With VASP, the densities of states near the Fermi level were computed at the r2SCAN level for 16 crystals of four elements, which are collected in the following table. These calculations were performed on structures that had already been relaxed at the PBE level. No calculation is required for the mean atomic mass, which is fixed by the formula.

| crystal | structure | DOS within 0.2 eV of the Fermi level (states/eV per atom) | mean atomic mass (u) |
|---|---|---|---|
| La2GaAgAu4 | R-3m | 0.471 | 155.41 |
| BiSbTe2Se | Imm2 | 0.610 | 132.98 |
| MnCoPd3Pt3 | P-4m2 | 0.742 | 127.30 |
| Ba3Hf3Al2C2 | P-4m2 | 0.468 | 102.54 |
| Ga2In3Te3Se2 | C2/m | 0.408 | 102.46 |
| Hf2Ta2CN3 | P-6m2 | 0.323 | 96.61 |
| SrZrGa4Pd4 | P4mm | 0.510 | 88.34 |
| Ni3PtSi2Sn2 | Pm | 0.279 | 83.09 |
| Y2PTe2S | P-3m1 | 0.911 | 82.67 |
| HfTiTaN3 | P3m1 | 0.376 | 74.89 |
| NbCr2WN2 | P4mm | 0.373 | 68.13 |
| Al2NiAgRu | I4mm | 0.447 | 64.32 |
| CoNiSi2As2 | R3m | 0.431 | 53.94 |
| TiNb2MoN4 | P-6m2 | 0.494 | 48.21 |
| Mn2Al4NiAg | Pmmm | 0.445 | 48.05 |
| K2WCl2F4 | P4/mmm | 0.891 | 45.44 |

- Of all entries, Y2PTe2S has the highest density of states near the Fermi level, at 0.911 states/eV per atom, and Ni3PtSi2Sn2 the lowest, at 0.279 states/eV per atom.
- The density of states near the Fermi level and the mean atomic mass appear to be unrelated for the crystals listed here.
- La2GaAgAu4 and Ba3Hf3Al2C2 have nearly the same density of states near the Fermi level (0.471 states/eV per atom and 0.468 states/eV per atom), but clearly different values of the mean atomic mass (155.41 u and 102.54 u).